The band gap and effective electron mass given here for 17 crystals that contain calcium are results of LDA calculations run in VASP. All crystal structures had previously been relaxed using r2SCAN. Unlike the other columns, the mean atomic mass is not calculated but taken from the formula.

```
crystal        structure  mean atomic mass (u)  band gap (eV)  electron mass (mₑ)
Ca2SiGeO6          Fm-3m                  27.7           2.12               0.313
CaMg2ZnCd2S6          Cm                  47.6           1.90               0.204
BaCaZr2O6          I-42m                  45.6           3.64               0.938
CaCu2SnSe3S           Cm                  69.4           0.36               0.103
CaMgAlAgS4           I-4                  40.9           2.01               0.248
CaMg2ZnCd2O6          Cm                  39.6           1.23               0.247
CaMg2ZnCd2Se6         Cm                  71.1           1.30               0.135
Ca3Mg3N4              C2                  24.9           0.76               0.167
Ca2TaAlO6          Fm-3m                  38.4           3.49               0.719
CaGaAsO           P6_3mc                  50.2           1.50               0.123
Sr2Ca2BiSbO         I4mm                  86.0           0.73               0.170
CaInAsO           P6_3mc                  61.5           0.70               0.112
Ba2CaTi3O9         P-3m1                  40.2           1.72               0.555
BaSrCa2Sb2O         I4mm                  80.7           0.57               0.151
CaAlAsO           P6_3mc                  39.5           2.01               0.312
BaCaTi2O6           Amm2                  36.9           1.98               0.654
Ca2MgSe3              Cc                  56.9           2.71               0.265
```

- In general, the effective electron mass is larger where the band gap is larger.
- The tendency does not hold for CaGaAsO and Sr2Ca2BiSbO. Although CaGaAsO has a larger band gap, 1.50 eV against 0.73 eV, its effective electron mass of 0.123 mₑ is smaller than the 0.170 mₑ of Sr2Ca2BiSbO.
- The largest effective electron mass in the table belongs to BaCaZr2O6, at 0.938 mₑ, and the smallest to CaCu2SnSe3S, at 0.103 mₑ.